I calculated the Fermi velocities of 8 crystals that contain molybdenum with PBE in FLEUR MaX-R8.1, and the table below lists the results. The crystal structures had been relaxed with PBEsol before these calculations. Unlike the other columns, the mean atomic mass is not computed but read off the formula.

```json
[
  {"crystal": "MoSn2", "structure": "I4/mmm", "mean Fermi velocity (×10⁵ m/s)": 3.21, "mean atomic mass (u)": 111.12},
  {"crystal": "MoO3", "structure": "ReO3 type", "mean Fermi velocity (×10⁵ m/s)": 1.90, "mean atomic mass (u)": 35.99},
  {"crystal": "TiMoC", "structure": "R3m", "mean Fermi velocity (×10⁵ m/s)": 2.63, "mean atomic mass (u)": 51.94},
  {"crystal": "MoS3", "structure": "ReO3 type", "mean Fermi velocity (×10⁵ m/s)": 5.44, "mean atomic mass (u)": 48.03},
  {"crystal": "CoMo", "structure": "P4/mmm", "mean Fermi velocity (×10⁵ m/s)": 5.50, "mean atomic mass (u)": 77.44},
  {"crystal": "MoP", "structure": "P6_3/mmc", "mean Fermi velocity (×10⁵ m/s)": 3.89, "mean atomic mass (u)": 63.46},
  {"crystal": "WMo", "structure": "Imma", "mean Fermi velocity (×10⁵ m/s)": 7.13, "mean atomic mass (u)": 139.90},
  {"crystal": "CuMo", "structure": "P4/mmm", "mean Fermi velocity (×10⁵ m/s)": 5.67, "mean atomic mass (u)": 79.75}
]
```

Of all rows, WMo shows the highest Fermi velocity, at 7.13 ×10⁵ m/s. The lowest Fermi velocity belongs to MoO3, at 1.90 ×10⁵ m/s. Crystals with a higher mean atomic mass mostly have a higher Fermi velocity as well, though not in every case. Compare MoSn2 and MoS3. The mean atomic mass of MoSn2 is higher (111.12 u against 48.03 u), and still its Fermi velocity is lower (3.21 ×10⁵ m/s against 5.44 ×10⁵ m/s).